# Data set on point defects in crystals that contain selenium, with maximum atomic spin moment, outward shift of the neighbours, gap between filled and empty levels and maximum shift of a host atom

The values below were calculated, not measured. They cover maximum atomic spin moment, outward shift of the neighbours, gap between filled and empty levels and maximum shift of a host atom for 7 point defects in crystals that contain selenium and were obtained with r2SCAN in GPAW 26.7.0.

| crystal | crystal structure | defect | max. spin moment of an atom (μB) | mean outward shift of neighbours (Å) | gap between filled and empty levels (eV) | max. shift of a host atom (Å) |
|---|---|---|---|---|---|---|
| Cs2Se | Pnma | Cs vacancy (3-fold site), cell of 23 atoms | 0.057 | 0.263 | 0.00 | 0.371 |
| Mg2BeSeS2 | P3m1 | Be vacancy, cell of 23 atoms | 0.345 | 0.258 | 0.21 | 0.396 |
| Ga4Se3S | – | Se-on-Ga antisite (site 4 of 4), sheet, cell of 32 atoms | 0.152 | 0.233 | 0.28 | 0.471 |
| FeSe2 | Pnnm | Se-on-Fe antisite, cell of 24 atoms | 0.445 | 0.207 | 0.00 | 0.232 |
| WTeSe | – | W-on-Se antisite, sheet, cell of 36 atoms | 1.011 | 0.097 | 0.00 | 0.122 |
| NaPSe2 | C2/m | P-on-Se antisite (4-fold site), cell of 32 atoms | 0.139 | -0.136 | 0.48 | 0.235 |
| InCuGeSe4 | I-4 | In vacancy, cell of 34 atoms | 0.197 | -0.181 | 0.00 | 0.190 |

In maximum shift of a host atom, the table spanned 0.122 Å (the W-on-Se antisite in WTeSe) to 0.471 Å (the Se-on-Ga antisite in Ga4Se3S). Where the maximum shift of a host atom was larger, the outward shift of the neighbours was mostly larger too. The comparison of the Se-on-Ga antisite in Ga4Se3S with the Cs vacancy in Cs2Se ran the other way. With 0.471 Å against 0.371 Å, the Se-on-Ga antisite in Ga4Se3S had the larger maximum shift of a host atom, yet its outward shift of the neighbours of 0.233 Å was smaller than the 0.263 Å of the Cs vacancy in Cs2Se. The maximum shift of a host atom was almost equal for the Se-on-Fe antisite in FeSe2 and the P-on-Se antisite in NaPSe2, at 0.232 Å and 0.235 Å, while the outward shift of the neighbours differed clearly, at 0.207 Å and -0.136 Å.